Density, volume per atom and formation energy for a set of crystals that contain gallium

The density, volume per atom and formation energy of 9 crystals that contain gallium were computed with GPAW 26.7.0, using PBEsol, and are shown in the following table. The mean atomic mass is given by the formula of each crystal and was not computed.

```
crystal       structure  density (g/cm³)  volume per atom (Å³)  formation energy (eV/atom)  mean atomic mass (u)
Ga2Ag3Au3         P-6m2            13.16                  16.6                     −0.0909                   132
Ga2Au2Te3Se        Fmm2             8.83                  23.4                      0.0291                   124
Mg2AlGaAu4        P-6m2            10.82                  17.9                     −0.5075                   117
V2Ga2CoRe3          R3m            13.29                  13.4                     −0.0868                   107
Ga3Re          P4_2/mnm             8.96                  18.3                     −0.0837                    99
GaSb               Cmcm             6.98                  22.8                     −0.0161                    96
Zn4GaRe           F-43m            10.38                  13.8                      0.2947                    86
GaCd2AuS4         I-42m             5.64                  22.8                     −0.5088                    77
AlGa3As2P2   I2_12_12_1             4.27                  21.8                     −0.3772                    56
```

- If one sorts the crystals by volume per atom, the density mostly moves the other way: a larger volume per atom tends to come with a lower density.
- One exception is Ga2Au2Te3Se. Its volume per atom is larger than that of AlGa3As2P2 (23.4 Å³ against 21.8 Å³), and still its density, at 8.83 g/cm³, is higher than that of AlGa3As2P2, at 4.27 g/cm³.
- The mean atomic mass of Ga2Au2Te3Se is 124 u, that of AlGa3As2P2 only 56 u. This difference accounts for the higher density of Ga2Au2Te3Se, despite its larger volume per atom, because density is the mean atomic mass divided by the volume per atom.
- No crystal in the table exceeds the volume per atom of Ga2Au2Te3Se, which is 23.4 Å³, and none falls below that of V2Ga2CoRe3, which is 13.4 Å³.